Table: ionisation energy, electron affinity and minimum direct gap of films that contain silicon

The table below lists the ionisation energy, electron affinity and minimum direct gap of 11 films that contain silicon, calculated with RPBE in GPAW. The geometries come from an earlier relaxation with PBE.

```
crystal         crystal structure              film  ionisation energy (eV)  electron affinity (eV)  minimum direct gap (eV)
SiO2(010)                      Cc             4.4 Å                    7.86                   1.979                     5.88
SiC(110)              zinc blende   6.2 Å, H-capped                    5.02                   2.439                     2.58
TiSiC2(11-20)                P3m1             8.1 Å                    4.19                   3.178                     1.01
SiSn(110)             zinc blende  10.7 Å, H-capped                    4.42                   3.311                     1.27
SiGeSn2(11-20)                R3m   6.5 Å, H-capped                    4.55                   3.313                     1.47
ZrSiO4(001)                I4_1/a             8.0 Å                    7.25                   3.428                     3.91
Si3N4(0001)                P6_3/m             5.9 Å                    5.82                   3.589                     2.23
SiGeN2O(001)                 P2_1             9.7 Å                    6.32                   3.737                     2.83
Si2GeC(11-20)                P3m1             7.0 Å                    4.46                   4.190                     0.28
SiGeO4(100)                  P2_1            13.2 Å                    6.28                   4.889                     1.39
SnSiO4(010)                  Cmmm             6.5 Å                    7.37                   5.741                     1.66
```

Of the crystals in the table, SiO2(010) has the largest minimum direct gap (5.88 eV) and Si2GeC(11-20) the smallest minimum direct gap (0.28 eV). On the whole, the minimum direct gap is larger where the ionisation energy is higher. Compare SiGeO4(100) with SiC(110): SiGeO4(100) has the higher ionisation energy (6.28 eV against 5.02 eV) but the smaller minimum direct gap (1.39 eV against 2.58 eV). A similar ionisation energy does not imply a similar minimum direct gap. For ZrSiO4(001) and SnSiO4(010) the ionisation energies are 7.25 eV and 7.37 eV, whereas the minimum direct gaps are 3.91 eV and 1.66 eV. The 5 crystals that contain oxygen have a mean minimum direct gap of 3.13 eV, compared with 1.47 eV for the others.